Here you will find 15 crystals that contain gallium with their formation energy, mean nearest-neighbour distance and minimum optical phonon frequency, each value calculated using PET-OMat-S as implemented in UPET 0.3.1.

```
crystal      structure  formation energy (eV/atom)  mean nearest-neighbour distance (Å)  min. optical phonon at Γ (cm⁻¹)
Al2GaPN4         I-42m                      -0.583                                 1.83                              -74
AlGa5N6             Cm                      -0.673                                 1.94                              145
Sc3Ga5N8          P3m1                      -0.903                                 2.00                               46
Sc4Ga3N7          C2/m                      -1.119                                 2.11                             -117
AlGa2As2N           Cm                      -0.349                                 2.13                               83
Ga2In3As2N3       Imm2                      -0.003                                 2.25                               28
GaW4S8           F-43m                      -0.668                                 2.35                               97
AlGa2Fe9        I4/mmm                      -0.119                                 2.48                               87
AlGa4In3As8         Pm                      -0.298                                 2.52                               37
MnGa            P4/mmm                      -0.147                                 2.64                              185
GaIn2BBi4         P3m1                       0.379                                 2.72                               17
AlGaBiSb          P3m1                      -0.014                                 2.73                               36
K3GaP2            C2/c                      -0.388                                 2.74                               26
GaIn4Sb5           R3m                      -0.107                                 2.82                               22
Mg2GaTl          F-43m                       0.031                                 3.10                               81
```

Crystals with a larger mean nearest-neighbour distance tend to have a higher formation energy as well, though the trend has exceptions. Compare K3GaP2 with Ga2In3As2N3. The mean nearest-neighbour distance is 2.74 Å for K3GaP2 and 2.25 Å for Ga2In3As2N3, so K3GaP2 has the larger mean nearest-neighbour distance. Even so, its formation energy is lower: -0.388 eV/atom against -0.003 eV/atom. With a mean nearest-neighbour distance of 2.11 Å, Sc4Ga3N7 is close to AlGa2As2N at 2.13 Å. Their formation energies are not close, though, at -1.119 eV/atom and -0.349 eV/atom. For the 6 entries that contain nitrogen, the formation energy averages -0.605 eV/atom. For all other entries the average is -0.148 eV/atom. The highest formation energy in the table belongs to GaIn2BBi4, at 0.379 eV/atom. At the other end, Sc4Ga3N7 has the lowest formation energy, at -1.119 eV/atom.

The phonon frequencies below follow the usual convention, with imaginary values printed as negative numbers. Their presence means this form of the structure is not stable.